The table holds calculated Young's modulus, maximum zone-centre phonon frequency without LO shift, mean nearest-neighbour distance and Poisson's ratio. It covers 9 crystals of space group Amm2. The method is PET-MAD-S 1.6, and the program is UPET. Some crystals in this set exist only on paper. Calculations of this kind cannot tell which ones can be made.

| crystal | Young's modulus (GPa) | max. phonon at Γ, no LO shift (cm⁻¹) | mean nearest-neighbour distance (Å) | Poisson's ratio |
|---|---|---|---|---|
| Y2GaIn2As | 50.81 | 173.54 | 2.927 | 0.3217 |
| In3BiAs3P | 17.94 | 273.40 | 2.657 | 0.4421 |
| PdPtGe | 82.40 | 236.41 | 2.520 | 0.4166 |
| W2SiGe3 | 344.19 | 338.30 | 2.646 | 0.1856 |
| SrCa3Zn2As4 | 37.80 | 335.06 | 2.552 | 0.3339 |
| WMoSi2Ge2 | 359.83 | 363.82 | 2.616 | 0.1738 |
| ScVPb2O6 | 106.78 | 825.30 | 1.951 | 0.2846 |
| V2Si3Ge | 319.36 | 383.50 | 2.557 | 0.1817 |
| Al4SbAs3 | 89.97 | 369.89 | 2.491 | 0.2578 |

The Poisson's ratio ranges from 0.1738 for WMoSi2Ge2 to 0.4421 for In3BiAs3P. A higher Young's modulus tends to go with a lower Poisson's ratio. PdPtGe and Y2GaIn2As are one exception to this. The Young's modulus of PdPtGe is higher (82.40 GPa against 50.81 GPa). Its Poisson's ratio is higher (0.4166 against 0.3217). The mean Poisson's ratio is 0.1804 for the 3 crystals that contain silicon. For the remaining crystals it is 0.3428.